# Calculated effective hole mass and effective electron mass for crystals of three elements

For 10 crystals of three elements, the effective hole mass and effective electron mass were calculated with WC using ABINIT 10.8.3, and the results are collected in the table below. Before these calculations, all structures were relaxed using PBEsol. The mean atomic mass is not a result of the calculations. It follows directly from the chemical formula.

```
crystal	structure	mean atomic mass (u)	hole mass (mₑ)	electron mass (mₑ)
CsPbBr3	cubic perovskite	115.96	0.134	0.191
ZnCdTe2	P-4m2	108.25	0.153	0.067
ZnCdSe2	P-4m2	83.93	0.160	0.066
BaLiAs	P-6m2	73.06	0.129	0.115
LuYO3	P3m1	62.37	0.900	0.791
CdZnS2	P-4m2	60.48	0.308	0.137
Zr2SN2	P-3m1	48.50	0.416	0.424
YAlO3	P3m1	32.78	1.293	0.383
AlBP2	P3m1	24.93	0.410	0.280
Mg3PH3	Pm-3m	15.27	0.708	0.285
```

Of the crystals in the table, LuYO3 has the largest effective electron mass (0.791 mₑ) and ZnCdSe2 the smallest effective electron mass (0.066 mₑ). On the whole, the effective hole mass is larger where the effective electron mass is larger. Compare CsPbBr3 with ZnCdSe2: CsPbBr3 has the larger effective electron mass (0.191 mₑ against 0.066 mₑ) but the smaller effective hole mass (0.134 mₑ against 0.160 mₑ). Averaged over the 3 crystals that contain cadmium, the effective electron mass is 0.090 mₑ. The remaining crystals average 0.353 mₑ.